### Computed density of states near the Fermi level, volume per atom and band gap for a set of crystals that contain scandium

For 6 crystals that contain scandium, the density of states near the Fermi level, volume per atom and band gap were calculated with PBEsol using VASP, and the results are collected in the following table. Unlike the other columns, the mean atomic mass does not come from the calculations. It is fixed by the formula of each crystal.

```
crystal,DOS within 0.2 eV of the Fermi level (states/eV per atom),volume per atom (Å³),band gap (eV),mean atomic mass (u)
Sc2Si (P-62m),1.330,19.606,0.00,39
Sc2Zr2Al3 (P6/mmm),0.818,19.503,0.00,50
MgSc2Ga2 (P4/mbm),0.714,19.388,0.00,51
CaScSiH (P-6m2),0.141,18.574,0.00,29
ScNbGa4 (F222),0.713,16.919,0.00,69
BaSc2FeO6 (R-3),0.544,13.006,0.00,38
```

Of the crystals listed, Sc2Si has the largest volume per atom (19.606 Å³), while the smallest volume per atom belongs to BaSc2FeO6 (13.006 Å³). Sorting the crystals by density of states near the Fermi level reveals a general tendency for the volume per atom to be larger where the density of states near the Fermi level is higher. A counterexample is provided by ScNbGa4, whose density of states near the Fermi level of 0.713 states/eV per atom is higher than the 0.141 states/eV per atom of CaScSiH, while its volume per atom of 16.919 Å³ is smaller than that of CaScSiH, which is 18.574 Å³.